This table records the ionisation energy and mean nearest-neighbour distance calculated for 8 films with (100) faces. VASP 6.6.1 was used with HSE06 throughout.

| crystal | crystal structure | film | ionisation energy (eV) | mean nearest-neighbour distance (Å) |
|---|---|---|---|---|
| InAlN2(100) | Pna2_1 | 8.6 Å | 5.9 | 1.8869 |
| Ta2ZnO6(100) | P4_2/mnm | 9.5 Å | 8.8 | 1.9043 |
| TaNO(100) | P2_1/c | 4.9 Å | 7.4 | 1.9481 |
| Al2AsP(100) | Pmn2_1 | 7.9 Å | 6.2 | 2.3503 |
| Ga2In3P5(100) | I-4m2 | 4.0 Å | 5.8 | 2.3894 |
| SrZnAsF(100) | P4/nmm | 8.1 Å | 4.0 | 2.4381 |
| K2S3(100) | Cmc2_1 | 14.3 Å | 5.3 | 2.5018 |
| CdAg2SiTe4(100) | I-42m | 9.4 Å | 5.6 | 2.5939 |

Of the crystals in the table, CdAg2SiTe4(100) had the largest mean nearest-neighbour distance, at 2.5939 Å, and InAlN2(100) the smallest, at 1.8869 Å. In most cases, a larger mean nearest-neighbour distance went with a lower ionisation energy.

The tendency did not hold for TaNO(100) and InAlN2(100). TaNO(100) had a mean nearest-neighbour distance of 1.9481 Å and an ionisation energy of 7.4 eV, while InAlN2(100) had 1.8869 Å and 5.9 eV, so the larger mean nearest-neighbour distance came with the higher ionisation energy. For InAlN2(100) the mean nearest-neighbour distance was 1.8869 Å and the ionisation energy 5.9 eV. For Ta2ZnO6(100) the mean nearest-neighbour distance was almost the same, 1.9043 Å, while the ionisation energy was clearly different, 8.8 eV.